### Log entry: band gaps of crystals of space group R3

I calculated the band gaps of 6 crystals of space group R3 with PBEsol+D3 in GPAW 26.7.0, and the table below lists the results. Geometries: relaxed earlier with PBE, then kept fixed for these calculations. The mean atomic mass is fixed by the formula, so it is not part of the calculated results.

| crystal | mean atomic mass (u) | band gap (eV) |
|---|---|---|
| Cu5AuCl6 | 60.62 | 0.2 |
| Ag5AuCl6 | 79.08 | 0.9 |
| AlInO3 | 37.96 | 2.2 |
| Li5AuCl6 | 37.03 | 2.6 |
| LuAl2BiO6 | 53.39 | 2.9 |
| AlGaO3 | 28.94 | 3.6 |

The band gap runs from 0.2 eV for Cu5AuCl6 up to 3.6 eV for AlGaO3. The mean atomic mass and the band gap tend to move in opposite directions in this table, although a few rows break the pattern. I note Ag5AuCl6 as an exception. Against Cu5AuCl6, it has the higher mean atomic mass (79.08 u against 60.62 u), while its band gap is larger (0.9 eV against 0.2 eV). The 3 crystals that contain chlorine have a mean band gap of 1.2 eV, the others one of 2.9 eV.